## C-axis product of resistivity and mean free path, density and Drude plasma energy of crystals that contain niobium

The c-axis product of resistivity and mean free path, density and Drude plasma energy given below were computed for 10 crystals that contain niobium at the r2SCAN level, with the unnamed plane-wave code used for all runs.

\begin{tabular}{lrrrr}
\hline
crystal & structure & c-axis product of resistivity and mean free path (×10⁻¹⁶ Ω m²) & density (g/cm³) & Drude plasma energy (eV) \\
\hline
TiNbVN3 & I4mm & 84.7 & 6.644 & 6.52 \\
NbGeSb & P4/nmm & 58.3 & 8.316 & 2.18 \\
Ta2NbN3 & P-62m & 37.2 & 12.092 & 3.17 \\
Nb3AlRu2 & P4/mmm & 34.3 & 8.634 & 4.33 \\
NbVCO & P3m1 & 32.3 & 7.097 & 3.26 \\
Nb2CuRu & P4/mmm & 25.0 & 9.418 & 4.76 \\
NbS & NiAs type & 8.7 & 6.646 & 6.32 \\
ZrTaNbRu3 & P4mm & 7.7 & 11.332 & 4.60 \\
NbC & NiAs type & 5.3 & 7.764 & 5.43 \\
NbSiC & P4/nmm & 3.9 & 6.191 & 8.35 \\
\hline
\end{tabular}

Where a crystal has a higher Drude plasma energy than another, its density is in most cases lower. Exceptions exist, such as Nb2CuRu compared with NbVCO. The Drude plasma energy of Nb2CuRu (4.76 eV) is higher than that of NbVCO (3.26 eV), but its density (9.418 g/cm³) is higher than 7.097 g/cm³. This is also observed for ZrTaNbRu3 and NbGeSb. Here, ZrTaNbRu3 is found to have the higher Drude plasma energy of the two (4.60 eV, against 2.18 eV for NbGeSb), but a density of 11.332 g/cm³, which is higher than the 8.316 g/cm³ of NbGeSb. Averaged over the 3 crystals that contain carbon, the density comes to 7.017 g/cm³, while the other crystals give a mean of 9.012 g/cm³.